For this exercise we computed the formation energy and effective electron mass of 11 crystals of space group P4/mmm with PBE, using CP2K, and collected the results in the following table. The mean atomic mass in the table is not a result of the calculations, since it follows directly from the chemical formula.

<table>
<tr><th>crystal</th><th>formation energy (eV/atom)</th><th>mean atomic mass (u)</th><th>electron mass (mₑ)</th></tr>
<tr><td>BaSrZr2O6</td><td>-3.28</td><td>50</td><td>0.5</td></tr>
<tr><td>SrCaZr2O6</td><td>-3.20</td><td>41</td><td>0.5</td></tr>
<tr><td>Sr2ScNbO6</td><td>-3.07</td><td>41</td><td>0.4</td></tr>
<tr><td>LaScAl2O6</td><td>-3.03</td><td>33</td><td>0.7</td></tr>
<tr><td>Sc2HfPbO6</td><td>-2.51</td><td>57</td><td>0.4</td></tr>
<tr><td>Mg2ZrTiO6</td><td>-2.48</td><td>28</td><td>0.3</td></tr>
<tr><td>ScNbPb2O6</td><td>-2.26</td><td>65</td><td>0.4</td></tr>
<tr><td>HfPbSO2</td><td>-2.06</td><td>90</td><td>0.2</td></tr>
<tr><td>SrCaSn2O6</td><td>-1.97</td><td>46</td><td>0.2</td></tr>
<tr><td>KScSn2O6</td><td>-1.66</td><td>42</td><td>0.2</td></tr>
<tr><td>CaSn2PbO6</td><td>-1.56</td><td>58</td><td>0.2</td></tr>
</table>

There is a general tendency in the table for the formation energy to decrease as the effective electron mass increases. You can see an exception in LaScAl2O6 and BaSrZr2O6: LaScAl2O6 has the larger effective electron mass of the two, 0.7 mₑ compared with 0.5 mₑ, and still its formation energy (-3.03 eV/atom) is higher than that of BaSrZr2O6 (-3.28 eV/atom).